Calculated ionisation energy, surface energy and minimum direct gap (method PBEsol, code Quantum ESPRESSO 7.5) are tabulated for 7 films that contain selenium.

| crystal | crystal structure | film | ionisation energy (eV) | surface energy (J/m²) | minimum direct gap (eV) |
|---|---|---|---|---|---|
| ZnSe2(110) | Pa-3 | 8.8 Å | 5.187 | 0.42 | 0.9 |
| CdHg4Te4Se(11-20) | R3m | 6.8 Å | 5.011 | 0.20 | 0.8 |
| Sn2PbSe2S(10-10) | P-3m1 | 10.9 Å | 4.611 | 0.43 | 0.2 |
| Sb4Te5Se(010) | C2/m | 4.2 Å | 4.834 | 0.27 | 1.1 |
| InCuSe2(11-20) | R3m | 8.2 Å | 4.841 | 0.35 | 0.3 |
| Hg5Te4Se(010) | Cm | 6.8 Å | 4.960 | 0.20 | 0.7 |
| LaCuSeO(100) | P4/nmm | 4.0 Å | 4.012 | 0.74 | 1.1 |

Surface energy and minimum direct gap show no consistent trend with respect to each other here.